Here we look at 13 crystals of two elements. Their Fermi velocity and density of states near the Fermi level were calculated with LDA (VWN), using FLEUR, and are given in the table. All crystal structures come from an earlier relaxation with PBE. The mean atomic mass column is simply worked out from each formula.

| crystal | structure | mean Fermi velocity (×10⁵ m/s) | DOS within 0.2 eV of the Fermi level (states/eV per atom) | mean atomic mass (u) |
|---|---|---|---|---|
| CoO | rock salt | 1.3 | 2.02 | 37.5 |
| TaNb2 | Fmmm | 4.7 | 1.48 | 122.3 |
| LaY | R-3m | 3.2 | 1.31 | 113.9 |
| CoMo3 | P4/mmm | 3.2 | 1.28 | 86.7 |
| NbW | R-3m | 4.8 | 1.21 | 138.4 |
| FeS | zinc blende | 3.6 | 1.05 | 44.0 |
| FeNi | R-3m | 3.3 | 0.96 | 57.3 |
| TlSe | zinc blende | 4.2 | 0.68 | 141.7 |
| AlW | WC type | 6.3 | 0.62 | 105.4 |
| InRh | CsCl type | 3.9 | 0.61 | 108.9 |
| NiSb | NiAs type | 6.0 | 0.55 | 90.2 |
| LiCu | R-3m | 8.9 | 0.34 | 35.2 |
| Zn3Cd | Pmm2 | 11.0 | 0.27 | 77.1 |

When we compare the density of states near the Fermi level with the Fermi velocity, we see that a higher density of states near the Fermi level usually comes with a lower Fermi velocity. One case that goes against this is TaNb2 compared with FeNi. With a density of states near the Fermi level of 1.48 states/eV per atom against 0.96 states/eV per atom, TaNb2 has the higher density of states near the Fermi level, but its Fermi velocity of 4.7 ×10⁵ m/s is higher than the 3.3 ×10⁵ m/s of FeNi. Of all the crystals in the table, CoO has the highest density of states near the Fermi level (2.02 states/eV per atom) and Zn3Cd the lowest (0.27 states/eV per atom).